# Table of degree of spin polarisation near the Fermi level and density of states near the Fermi level for crystals that contain cobalt

GPAW 26.7.0 was used with r2SCAN for all entries. The table holds degree of spin polarisation near the Fermi level and density of states near the Fermi level. It covers 19 crystals that contain cobalt. The crystal structures were relaxed beforehand with PBE. A calculated result says nothing about synthesis. Some of these crystals have only been predicted.

```
crystal     structure  degree of spin polarisation (%)  DOS within 0.2 eV of the Fermi level (states/eV per atom)
La2MnCoO6       Fm-3m                             99.9                                                       0.46
CoBC            P-6m2                             82.2                                                       0.44
SrCaCo2O4      I4/mmm                             81.8                                                       0.61
CoCu         I4_1/amd                             62.1                                                       0.70
Co4AgRh           P-6                             60.6                                                       0.73
Ce2AlCo2As       P4mm                             59.5                                                       1.22
MnCoCuPb        F-43m                             49.2                                                       0.54
CaFeCoBi2       I-4m2                             48.1                                                       0.55
TiTaCoRu         P4mm                             46.9                                                       0.48
Fe2CoPd        P4/mmm                             40.4                                                       0.40
AlCoAgIr        F-43m                             36.6                                                       0.50
TaCo6W          P-6m2                             36.5                                                       0.39
TiNbCoRu         P4mm                             31.3                                                       0.50
ScCo3P2        P6/mmm                             23.7                                                       0.49
Co6WMo          P-6m2                             22.9                                                       0.65
CoNiGe           P3m1                             21.4                                                       0.52
CoCu2SnS4       I-42m                             15.2                                                       0.07
Co2CuRu         P-6m2                              9.4                                                       0.92
Al2CoCu        P4/mmm                              0.7                                                       0.28
```

Sort the crystals by density of states near the Fermi level. The degree of spin polarisation near the Fermi level then shows no clear order. The top value of the degree of spin polarisation near the Fermi level belongs to La2MnCoO6: 99.9 %. The bottom value belongs to Al2CoCu: 0.7 %.